Results for crystals that contain tellurium: Young's modulus, bulk modulus and density

Using the unnamed code at the r2SCAN+D3(BJ) level, we calculated the Young's modulus, bulk modulus and density of 7 crystals that contain tellurium. The table summarizes the results.

\begin{tabular}{lrrr}
\hline
crystal & Young's modulus (GPa) & bulk modulus (GPa) & density (g/cm³) \\
\hline
Mo4TeS7 (P3m1) & 97.3 & 57.29 & 5.444 \\
SbAsTe3 (C2/m) & 49.1 & 30.68 & 6.275 \\
GaGeTe3 (P-31m) & 37.4 & 28.12 & 5.835 \\
Sn2Te3S (Fmm2) & 25.5 & 24.13 & 5.283 \\
Te5Se (C2) & 34.9 & 21.78 & 5.992 \\
TeSe5 (C2) & 26.8 & 19.16 & 5.116 \\
Te2H16C11 (P-1) & 11.4 & 10.17 & 2.252 \\
\hline
\end{tabular}

At the extremes of density lie SbAsTe3, with 6.275 g/cm³, and Te2H16C11, with 2.252 g/cm³. In most cases, the density is higher where the Young's modulus is higher. Compared with Te5Se, Mo4TeS7 has a higher Young's modulus, 97.3 GPa against 34.9 GPa, and nevertheless a lower density, 5.444 g/cm³ against 5.992 g/cm³.